The table below lists the distance to the site's neighbours, change in volume per atom and density of states near the Fermi level of 10 point defects in crystals that contain tantalum. All values were calculated with r2SCAN using VASP.

```
crystal   crystal structure                      defect  mean distance to neighbours (Å)  change in volume (%)  DOS within 0.4 eV of the Fermi level (states/eV per atom)
TaV2            cubic Laves                      25% Sc                            3.047                 2.885                                                       1.53
TiTa2Co9             P4/mmm                    11.1% Ni                            2.518                 0.220                                                       0.86
TiTa3C4                C2/m                       25% S                            2.514                11.582                                                       0.39
TaMoCN                 P3m1                    11.1% Sb                            2.488                 1.974                                                       0.34
TaNbN                  P31m                    11.1% Sb                            2.476                 1.625                                                       0.38
TaNb5N6                 R32                       5% Bi                            2.434                 1.643                                                       0.10
TaWMo2N4              P-6m2  Sn-doped, cell of 32 atoms                            2.397                 2.389                                                       0.30
HfTa2C3                Immm                     6.67% B                            2.277                 0.596                                                       0.26
Ta5B6                  Cmmm                     16.7% N                            2.149                 3.329                                                       0.26
TaNbN2                  P-6                     11.1% W                            2.004                −0.250                                                       0.15
```

Among the crystals listed, TaV2 with 25% Sc has the highest density of states near the Fermi level, at 1.53 states/eV per atom, whereas the lowest density of states near the Fermi level, 0.10 states/eV per atom, belongs to TaNb5N6 with 5% Bi. The distance to the site's neighbours tends to be larger where the density of states near the Fermi level is higher. The tendency does not hold for Ta5B6 with 16.7% N and TaNb5N6 with 5% Bi. Here Ta5B6 with 16.7% N has the higher density of states near the Fermi level (0.26 states/eV per atom, against 0.10 states/eV per atom for TaNb5N6 with 5% Bi), but its distance to the site's neighbours, 2.149 Å, is smaller than the 2.434 Å found for TaNb5N6 with 5% Bi.